### Crystals of space group P4mm that contain fluorine: band gap and lattice parameter a

The band gap and lattice parameter a below are computed values. We got them with PBE+D3(BJ) in GPAW, for 6 crystals of space group P4mm that contain fluorine. One column doesn't come from the calculations: the mean atomic mass. You get that from the formula.

```
crystal    mean atomic mass (u)  band gap (eV)  a (Å)
ScCuCl2F2                    36          0.000  3.532
InCuCl2F2                    48          0.000  3.619
ScCuBr2F2                    51          0.000  3.643
ScCuI2F2                     67          0.200  3.869
Ba2GaAuF8                    58          0.000  4.189
Ca2CdSnF8                    39          2.256  4.325
```

Which crystal has the largest lattice parameter a? That's Ca2CdSnF8, at 4.325 Å. The smallest belongs to ScCuCl2F2, at 3.532 Å. Put the lattice parameter a next to the band gap. Mostly, when one goes up, so does the other. The trend isn't perfect. Compare Ba2GaAuF8 with ScCuI2F2. Lattice parameter a: 4.189 Å and 3.869 Å. Band gap: 0.000 eV and 0.200 eV. So Ba2GaAuF8 has the larger lattice parameter a, but its band gap is smaller.